For 19 crystals of three elements, the Fermi velocity and density of states near the Fermi level were computed with GPAW 26.7.0 using PBE. The values are collected in the table below. The crystal structures had been relaxed beforehand with PBEsol. As for the mean atomic mass, it follows from the formula alone and is not a product of the calculations.

\begin{tabular}{lrrrr}
\hline
crystal & structure & mean atomic mass (u) & mean Fermi velocity (×10⁵ m/s) & DOS within 0.2 eV of the Fermi level (states/eV per atom) \\
\hline
AgAu2Sb & P-6m2 & 155.9 & 8.40 & 0.440 \\
InAgAu2 & F-43m & 154.2 & 13.39 & 0.266 \\
BaMnAu2 & P4/mmm & 146.6 & 4.83 & 0.659 \\
NiIr2Ru & P3m1 & 136.1 & 3.60 & 1.194 \\
ZnSnTe2 & R-3m & 109.8 & 7.70 & 0.321 \\
BaGaAg2 & R-3m & 105.7 & 5.63 & 0.554 \\
Fe2RuPb & Heusler & 105.0 & 2.89 & 1.165 \\
HfTaSi2 & R-3m & 103.9 & 4.76 & 0.531 \\
CuAgSn2 & Pmm2 & 102.2 & 9.28 & 0.370 \\
CdRuP2 & R3m & 68.9 & 3.67 & 0.808 \\
Ti2CuPd & Pmm2 & 66.4 & 2.48 & 1.075 \\
TaSiC2 & R-3m & 58.3 & 6.69 & 0.257 \\
Ti2AlAg & I4/mmm & 57.6 & 3.32 & 1.028 \\
NiCuSi & half-Heusler & 50.1 & 8.14 & 0.484 \\
AlNiCu & I4mm & 49.7 & 6.72 & 0.436 \\
TiNbC2 & R-3m & 41.2 & 6.15 & 0.316 \\
LiAl2Rh & Heusler & 41.0 & 8.18 & 0.370 \\
TiCuO2 & R-3m & 35.9 & 2.99 & 0.567 \\
Si2GeC & P-4m2 & 35.2 & 5.10 & 0.217 \\
\hline
\end{tabular}

The highest Fermi velocity in the table, 13.39 ×10⁵ m/s, belongs to InAgAu2, whereas Ti2CuPd has the lowest, 2.48 ×10⁵ m/s. A higher density of states near the Fermi level generally goes along with a lower Fermi velocity in this table. The tendency is not without exceptions. Thus AgAu2Sb has a higher density of states near the Fermi level than Si2GeC (0.440 states/eV per atom against 0.217 states/eV per atom), yet its Fermi velocity is higher: 8.40 ×10⁵ m/s compared with 5.10 ×10⁵ m/s. A further exception is provided by CuAgSn2 and TaSiC2. Although CuAgSn2 has the higher density of states near the Fermi level (0.370 states/eV per atom against 0.257 states/eV per atom), its Fermi velocity is higher than that of TaSiC2 (9.28 ×10⁵ m/s against 6.69 ×10⁵ m/s). Taken together, the 3 crystals that contain gold reach a mean Fermi velocity of 8.87 ×10⁵ m/s. For the remaining crystals the mean is 5.46 ×10⁵ m/s.